**Calculated density of states near the Fermi level and Fermi velocity of crystals that contain carbon**

The table lists the density of states near the Fermi level and Fermi velocity of 12 crystals that contain carbon, calculated with PBE in FLEUR MaX-R8.1. All calculations use structures relaxed earlier with PBEsol. Unlike the other columns, the mean atomic mass needs no calculation beyond the formula.

| crystal | mean atomic mass (u) | DOS within 0.2 eV of the Fermi level (states/eV per atom) | mean Fermi velocity (×10⁵ m/s) |
|---|---|---|---|
| TiNbCN (P3m1) | 41.70 | 0.73 | 2.483 |
| TaMoCS (P3m1) | 80.24 | 0.43 | 5.201 |
| TaNbC2 (Pmm2) | 74.47 | 0.81 | 3.485 |
| NbAlC2 (P3m1) | 35.98 | 0.18 | 3.999 |
| WSiC2 (P-4m2) | 58.99 | 0.68 | 4.041 |
| Zr2PC (P-3m1) | 56.36 | 0.58 | 3.172 |
| V2CN (R-3m) | 31.98 | 0.56 | 3.783 |
| ZrTaC2 (P-4m2) | 74.05 | 0.35 | 5.659 |
| HfWC2 (P-3m1) | 96.59 | 0.42 | 3.934 |
| WC (Cmcm) | 97.93 | 0.42 | 7.120 |
| TiTaC (P3m1) | 80.28 | 0.96 | 2.718 |
| ZrAlC2 (R-3m) | 35.56 | 0.58 | 4.408 |

As a rule, a higher Fermi velocity goes with a lower density of states near the Fermi level, though not in every case. An exception: TaMoCS, with Fermi velocity 5.201 ×10⁵ m/s, has a density of states near the Fermi level of 0.43 states/eV per atom, while NbAlC2, with Fermi velocity 3.999 ×10⁵ m/s, has 0.18 states/eV per atom. So TaMoCS has the higher Fermi velocity, but its density of states near the Fermi level is higher. Density of states near the Fermi level ranges from 0.18 states/eV per atom for NbAlC2 to 0.96 states/eV per atom for TiTaC.